For this entry we calculated the mean nearest-neighbour distance and surface energy of 9 films that contain nitrogen, using r2SCAN as implemented in the unnamed code.

\begin{tabular}{lrrrr}
\hline
crystal & crystal structure & film & mean nearest-neighbour distance (Å) & surface energy (J/m²) \\
\hline
ZnCN2(110) & I-42d & 6.2 Å & 1.389 & 0.4 \\
AlInSbN(11-20) & P3m1 & 5.8 Å & 2.095 & 0.4 \\
AcN(10-10) & wurtzite & 7.3 Å & 2.385 & 0.8 \\
Sc5AlN6(100) & C2/m & 13.2 Å & 2.150 & 1.2 \\
ZrN(001) & rock salt & 9.1 Å & 2.205 & 1.6 \\
Al3InN4(11-20) & P3m1 & 6.4 Å & 1.855 & 1.9 \\
Y4TaN5(110) & I4 & 21.1 Å & 2.219 & 1.9 \\
GeN2(001) & Pa-3 & 7.0 Å & 1.621 & 1.9 \\
CN(010) & Pnnm & 13.2 Å & 1.413 & 2.3 \\
\hline
\end{tabular}

Knowing the surface energy of a crystal here does not tell you much about its mean nearest-neighbour distance.